The table lists 8 crystals that contain tellurium. For each, it gives the density, band gap, mean nearest-neighbour distance and Poisson's ratio. The values were calculated with PBE+D3(BJ) in Quantum ESPRESSO 7.5.

```
crystal           density (g/cm³)  band gap (eV)  mean nearest-neighbour distance (Å)  Poisson's ratio
LaTeCl (P6_3mc)              5.09          2.206                               3.0046             0.33
TeSe11 (C2)                  5.52          0.344                               2.4617             0.23
Sb2Te2ICl (P3m1)             5.58          0.597                               2.9904             0.26
InTe (P6_3/mmc)              5.71          0.218                               2.8220             0.27
Sb2Te3 (R-3m)                6.62          0.000                               3.0369             0.23
Bi2Te2ICl (P3m1)             6.65          1.001                               3.0537             0.27
BiTeF (P6_3mc)               7.38          0.995                               2.7047             0.38
HgTe (P3_221)                9.01          0.422                               2.7614             0.28
```

We saw a tendency in the table. Where the Poisson's ratio was higher, the band gap was mostly larger too. Compare InTe with Sb2Te2ICl. The Poisson's ratio of InTe was 0.27, that of Sb2Te2ICl was 0.26. The band gap came to 0.218 eV and 0.597 eV. So the band gap of InTe was smaller, against the tendency.